Data for crystals of space group P6_3mc that contain sulfur: calculated minimum direct gaps

This table collects calculated minimum direct gaps for 6 crystals of space group P6_3mc that contain sulfur. The method throughout is PBEsol+D3(BJ), and the program is GPAW 26.7.0. The crystal structures were relaxed beforehand with PBE+D3(BJ), a different method from the one used for the values here. The mean atomic mass is given from the formula of each crystal. No calculation of the structure enters it.

```json
[
  {"crystal": "In2SeS", "minimum direct gap (eV)": 0.5, "mean atomic mass (u)": 85.2},
  {"crystal": "InS", "minimum direct gap (eV)": 0.6, "mean atomic mass (u)": 73.4},
  {"crystal": "SnSeS", "minimum direct gap (eV)": 0.9, "mean atomic mass (u)": 76.6},
  {"crystal": "SnS2", "minimum direct gap (eV)": 1.4, "mean atomic mass (u)": 60.9},
  {"crystal": "GaS", "minimum direct gap (eV)": 1.5, "mean atomic mass (u)": 50.9},
  {"crystal": "AlS", "minimum direct gap (eV)": 2.3, "mean atomic mass (u)": 29.5}
]
```

Of the crystals listed, AlS has the largest minimum direct gap, at 2.3 eV, and In2SeS has the smallest minimum direct gap, at 0.5 eV. The mean atomic mass and the minimum direct gap tend to run in opposite directions here. Where the mean atomic mass is higher, the minimum direct gap is mostly smaller. Compare SnSeS with InS: the mean atomic mass of SnSeS is higher (76.6 u against 73.4 u), while its minimum direct gap is larger (0.9 eV against 0.6 eV). This runs against the tendency. The values AlS 2.3 eV, GaS 1.5 eV, InS 0.6 eV show the minimum direct gap decreasing steadily as one element is replaced by the next heavier member of its group.